Calculated with PBEsol in GPAW, the minimum direct gap, ionisation energy and electron affinity of 12 films that contain carbon are collected in the table below. Relaxation of the crystal structures had been carried out with PBE beforehand.

```
crystal,crystal structure,film,minimum direct gap (eV),ionisation energy (eV),electron affinity (eV)
NaLiC2(100),Imm2,4.1 Å,3.9,4.68,0.80
AlAuC2N4(010),C2/m,6.3 Å,3.6,5.93,2.50
Na4ZrCO6(100),C2,14.0 Å,3.2,4.41,1.45
MgC2(001),I4/mmm,8.4 Å,2.9,6.85,4.07
CaBe2CS(11-20),P3m1,5.1 Å,1.3,3.39,2.15
Si4GeC(010),Cm,3.6 Å,1.3,5.05,4.22
HfSiC2(11-20),P6_3mc,6.6 Å,1.1,3.74,2.85
Si2GeC(100),Pmn2_1,6.7 Å,0.7,4.98,4.43
HfC(110),zinc blende,3.6 Å,0.7,3.82,3.18
Ge3C(11-20),R3m,3.7 Å,0.7,4.63,4.14
SiGe2Sn3C6(010),Cm,15.3 Å,0.6,5.06,4.61
ZrSiC2(010),Pmc2_1,6.2 Å,0.4,3.87,3.66
```

The largest electron affinity in the table belongs to SiGe2Sn3C6(010) (4.61 eV), the smallest to NaLiC2(100) (0.80 eV). Where minimum direct gap is larger, electron affinity is usually smaller. Compare Si4GeC(010) with HfC(110). The minimum direct gap of Si4GeC(010) is larger (1.3 eV against 0.7 eV), yet its electron affinity (4.22 eV) is larger than that of HfC(110) (3.18 eV).